The table below lists Young's modulus and elastic constant C13 for 12 crystals of space group P-4m2. These are calculated values, obtained with PBEsol using VASP 6.6.1. The mean atomic mass column comes from the chemical formula alone, not from the calculations.

```
crystal    Young's modulus (GPa)  mean atomic mass (u)  C13 (GPa)
HfSiC2                    106.00                    58        132
Pt2BrN                     54.87                   121        127
Cd2SeO                     38.38                    80         64
TlCuS2                     59.63                    83         58
Al4As3P                   104.01                    45         57
GaInP2                    102.75                    62         56
LiAgPbN2                   91.94                    70         54
CdSnP2                     76.17                    73         52
Hg4Te3Se                   36.98                   158         39
In2BiAs                    46.19                   128         35
NaZnCuTe2                  29.71                    81         33
In2BiSb                    42.65                   140         32
```

If you compare Young's moduli and mean atomic masses, the crystals with the higher Young's moduli mostly have the lower mean atomic masses. Pt2BrN goes against this. Its Young's modulus is higher than that of Cd2SeO (54.87 GPa against 38.38 GPa), yet its mean atomic mass is higher (121 u against 80 u). Among the crystals, 3 contain phosphorus. Their average Young's modulus is 94.31 GPa, against 56.26 GPa for the rest of the table.